The data cover 8 films with (10-10) faces. Their band gap and electron affinity were computed in GPAW 26.7.0 at the HSE06@PBE level. Atomic positions and cells were relaxed beforehand with PBEsol.

| crystal | crystal structure | film | band gap (eV) | electron affinity (eV) |
|---|---|---|---|---|
| ZnO(10-10) | wurtzite | 8.4 Å | 2.68 | 4.66 |
| MgZnO2(10-10) | R-3m | 3.5 Å | 3.07 | 3.70 |
| AlGa5N6(10-10) | P31m | 14.3 Å | 3.41 | 3.40 |
| SiGe(10-10) | wurtzite | 10.1 Å, H-capped | 1.46 | 3.29 |
| ZnSe(10-10) | wurtzite | 3.5 Å | 3.30 | 3.09 |
| Al5GaN6(10-10) | P31m | 14.1 Å | 4.24 | 2.53 |
| LuF3(10-10) | P-3m1 | 10.1 Å | 9.22 | 1.87 |
| SiC(10-10) | P6_3mc | 5.3 Å, H-capped | 4.21 | 1.52 |

Crystals with a larger band gap mostly have a smaller electron affinity. This is a tendency, and exceptions occur. MgZnO2(10-10) and SiGe(10-10) form an exception. The band gap of MgZnO2(10-10) is 3.07 eV, against 1.46 eV for SiGe(10-10). The electron affinity of MgZnO2(10-10) is 3.70 eV, which is larger than the 3.29 eV of SiGe(10-10).